Calculated shear modulus, mean nearest-neighbour distance and elastic constant C44 of crystals that contain bismuth

For 12 crystals that contain bismuth, the shear modulus, mean nearest-neighbour distance and elastic constant C44 below were calculated with PET-OMAD-S in UPET.

| crystal | structure | shear modulus (GPa) | mean nearest-neighbour distance (Å) | C44 (GPa) |
|---|---|---|---|---|
| CsBi | P4/mmm | 18.2 | 3.53 | 18.86 |
| SrBi3 | Cu3Au type | 18.4 | 3.52 | 23.91 |
| LuYBiAs | R3m | 28.2 | 2.91 | 49.42 |
| Bi4Sb3As | R3m | 21.3 | 2.91 | 25.90 |
| Sr6BiSbN2 | Fm-3m | 43.7 | 2.79 | 42.02 |
| MgCuBi | half-Heusler | 30.0 | 2.74 | 33.46 |
| BiSe3 | P4/mmm | 18.1 | 2.72 | 7.75 |
| Al4Bi2SbAs | P-42m | 24.8 | 2.59 | 31.47 |
| AlIn2BiP2 | P3m1 | 15.3 | 2.52 | 12.14 |
| Nb2BiPS4 | P-3m1 | 30.0 | 2.47 | 12.49 |
| AlBiO3 | R3c | 74.9 | 1.97 | 64.37 |
| Li7BiO6 | R3 | 56.9 | 1.93 | 61.18 |

Where the elastic constant C44 is higher, the shear modulus tends to be higher as well. An exception: Bi4Sb3As has a higher elastic constant C44 than Nb2BiPS4 (25.90 GPa against 12.49 GPa), and still its shear modulus of 21.3 GPa is lower than that of Nb2BiPS4, 30.0 GPa. The elastic constant C44 ranges from 7.75 GPa for BiSe3 to 64.37 GPa for AlBiO3.